### Maximum atomic spin moments for a set of crystals of three elements

This table summarises the maximum atomic spin moments of 11 crystals of three elements. The values are not measured but were calculated with LDA in VASP. Relaxation of the crystal structures was carried out in advance with r2SCAN. Of the quantities listed, only the mean atomic mass is independent of the calculations, since it is fixed by the formula.

```
crystal            max. spin moment of an atom (μB)  mean atomic mass (u)
V2AlO4 (spinel)                               0.210                 27.55
Ti2MnO4 (spinel)                              4.042                 30.67
Ti3VN4 (Pm-3m)                                0.326                 31.32
Ga2CoO4 (spinel)                              2.491                 37.48
SrRuO3 (Imma)                                 0.951                 47.34
TaFeO4 (Cmm2)                                 3.844                 50.13
TaFeO4 (C2/m)                                 3.928                 50.13
Fe6Co5Ni (Cmmm)                               2.644                 57.37
TiV3Mo8 (P-4m2)                               0.383                 80.69
TaAlCo2 (Heusler)                             0.711                 81.45
In4Co7Au (P2/m)                               1.755                 89.07
```

Ti2MnO4 stands at the upper end of the range, with a maximum atomic spin moment of 4.042 μB, and V2AlO4 at the lower end, with 0.210 μB. In these data, knowledge of the maximum atomic spin moment gives little indication of the mean atomic mass. Separating out the 3 crystals that contain vanadium gives a mean maximum atomic spin moment of 0.306 μB for this group and 2.546 μB for the others.